Density of states near the Fermi level and work function computed for films with (100) faces that contain aluminium

For 18 films with (100) faces that contain aluminium we compute the density of states near the Fermi level and work function with PBE, using VASP, and collect the results in the table below.

| crystal | crystal structure | film | DOS within 0.2 eV of the Fermi level (states/eV per atom) | work function (eV) |
|---|---|---|---|---|
| Li5Al9Pb6(100) | – | 10 Å, Pb at the surface | 0.40 | 3.693 |
| Al2InPd6Sb3(100) | – | 8 Å, Al at the surface | 0.42 | 4.591 |
| AlSb(100) | I-4m2 | 8.2 Å | 0.48 | 4.373 |
| TiAl4Cu(100) | P4/nmm | 8.0 Å | 0.52 | 3.678 |
| TaAl3(100) | – | 8 Å, Al at the surface | 0.52 | 4.353 |
| Al2SnSb3(100) | – | 9 Å, Al at the surface | 0.56 | 4.423 |
| Ta6Al2Ga7(100) | – | 10 Å, Al at the surface | 0.57 | 4.115 |
| AlNi3Si2(100) | – | 8 Å, Al at the surface | 0.57 | 4.159 |
| Ta2Al3Ga3(100) | – | 8 Å, Ga at the surface | 0.58 | 4.406 |
| VAl3(100) | I4/mmm | 9.4 Å | 0.65 | 4.405 |
| TiAl2(100) | Cmmm | 11.8 Å | 0.65 | 4.206 |
| AlCoNi3Si3(100) | – | 8 Å, Al at the surface | 0.65 | 4.477 |
| ZrAl3(100) | – | 8 Å, Al at the surface | 0.68 | 4.182 |
| Ca3Al2GaSb(100) | Imm2 | 4.3 Å | 0.72 | 3.579 |
| Ti5Al9Ag6(100) | – | 10 Å, Ag at the surface | 0.75 | 4.095 |
| Al2Co3Si(100) | – | 8 Å, Si at the surface | 0.88 | 4.457 |
| Al2Co3Ge(100) | – | 8 Å, Ge at the surface | 0.95 | 4.454 |
| Y3Al2(100) | P4_2/mnm | 12.4 Å | 1.18 | 3.246 |

In this table the density of states near the Fermi level and the work function show no clear relation.